## Films that contain platinum and their calculated surface energy and mean nearest-neighbour distance

Listed here are 12 films that contain platinum together with their surface energy and mean nearest-neighbour distance, which were computed with PET-OMat-S using UPET.

| crystal | crystal structure | film | surface energy (J/m²) | mean nearest-neighbour distance (Å) |
|---|---|---|---|---|
| PtRu(11-20) | WC type | 6.8 Å | 2.3 | 2.61 |
| FePt(11-20) | R-3m | 5.4 Å | 2.0 | 2.61 |
| Ni3Pt(111) | Cu3Au type | 6.3 Å | 1.9 | 2.54 |
| CoCu5Pt(010) | Cm | 6.5 Å | 1.7 | 2.46 |
| NiPtSi(110) | half-Heusler | 7.8 Å | 1.5 | 2.36 |
| YPt(010) | Pnma | 9.0 Å | 1.2 | 2.84 |
| Pd2Pt4Ge3(010) | Amm2 | 17.3 Å | 1.2 | 2.52 |
| PdPtGe2(010) | Pmn2_1 | 11.4 Å | 1.2 | 2.51 |
| Pt2Ge3(001) | Pnma | 9.3 Å | 1.0 | 2.49 |
| SrPtAs(11-20) | P6_3/mmc | 8.6 Å | 0.8 | 2.67 |
| GaInPt(110) | half-Heusler | 4.4 Å | 0.7 | 2.59 |
| CsRbPtCl6(110) | F-43m | 7.4 Å | 0.1 | 2.60 |

The mean nearest-neighbour distance and the surface energy show no clear relation to each other in this table. Of all the crystals in the table, YPt(010) shows the largest mean nearest-neighbour distance (2.84 Å) and NiPtSi(110) the smallest (2.36 Å). Although the mean nearest-neighbour distance of PtRu(11-20) (2.61 Å) is almost equal to that of CsRbPtCl6(110) (2.60 Å), their surface energies differ markedly, at 2.3 J/m² and 0.1 J/m².